**A table of surface energy and mean nearest-neighbour distance for films with (11-20) faces that contain phosphorus**

Below are the surface energy and mean nearest-neighbour distance of 12 films with (11-20) faces that contain phosphorus. None of these numbers comes from experiment. They were all calculated in UPET at the PET-MAD-S 1.6 level.

| crystal | crystal structure | film | surface energy (J/m²) | mean nearest-neighbour distance (Å) |
|---|---|---|---|---|
| Ga2AsP(11-20) | P3m1 | 5.9 Å | 0.72 | 2.357 |
| AlGaPN(11-20) | R3m | 10.3 Å | 0.42 | 1.936 |
| TlAuP2(11-20) | R3m | 6.1 Å | 0.31 | 2.366 |
| WP(11-20) | WC type | 8.0 Å | 2.42 | 2.402 |
| Al3AsP2(11-20) | P3m1 | 7.8 Å | 0.92 | 2.348 |
| Al2Ga3P5(11-20) | R3m | 7.8 Å | 0.93 | 2.331 |
| Al2SbP(11-20) | R3m | 8.2 Å | 0.64 | 2.424 |
| K4BeAsP(11-20) | R3m | 8.5 Å | 0.37 | 2.685 |
| AlGa2SbP2(11-20) | P3m1 | 4.1 Å | 0.57 | 2.353 |
| InBP2(11-20) | P3m1 | 7.3 Å | 0.22 | 2.087 |
| AlInSbP(11-20) | P3m1 | 4.2 Å | 0.49 | 2.431 |
| GaIn4Sb2P3(11-20) | R3m | 8.5 Å | 0.46 | 2.550 |

In this table, knowing the mean nearest-neighbour distance of a crystal tells you little about its surface energy. The two are not clearly linked. For WP(11-20) the surface energy is 2.42 J/m². No crystal in the table goes above that. For InBP2(11-20) it is 0.22 J/m², and none goes below. The mean nearest-neighbour distance of WP(11-20) is 2.402 Å. That of AlInSbP(11-20) is 2.431 Å, almost the same. The surface energy values are 2.42 J/m² and 0.49 J/m². These differ clearly.